Calculations with r2SCAN in VASP gave the density of states near the Fermi level, density and mean nearest-neighbour distance listed here for 8 crystals that contain tantalum.

| crystal | structure | DOS within 0.2 eV of the Fermi level (states/eV per atom) | density (g/cm³) | mean nearest-neighbour distance (Å) |
|---|---|---|---|---|
| Rb2TaBr6 | Fm-3m | 1.04 | 4.632 | 2.8286 |
| TaNb2Ru2W | P4mm | 0.80 | 12.894 | 2.7408 |
| TaAgW3 | Cm | 0.62 | 16.904 | 2.7170 |
| TaSi | P6_3/mmc | 0.78 | 8.384 | 2.4848 |
| TaNb2B2 | P4/mbm | 0.25 | 10.175 | 2.2348 |
| TiTa2NbC4 | Cmmm | 0.32 | 10.448 | 2.2078 |
| KSrTaNbO6 | F-43m | 0.17 | 6.363 | 2.1707 |
| Ta4PtSnC4 | P3m1 | 0.56 | 11.376 | 2.1451 |

A larger mean nearest-neighbour distance is, as a rule, accompanied by a higher density of states near the Fermi level. TaNb2B2 departs from this pattern relative to Ta4PtSnC4. Its mean nearest-neighbour distance is larger, 2.2348 Å against 2.1451 Å, while its density of states near the Fermi level is lower, 0.25 states/eV per atom against 0.56 states/eV per atom.

KSrTaNbO6 and Ta4PtSnC4 show that a similar mean nearest-neighbour distance need not mean a similar density of states near the Fermi level. The mean nearest-neighbour distances are 2.1707 Å and 2.1451 Å, the densities of states near the Fermi level 0.17 states/eV per atom and 0.56 states/eV per atom. Rb2TaBr6 has the largest mean nearest-neighbour distance, 2.8286 Å, while Ta4PtSnC4 has the smallest, 2.1451 Å.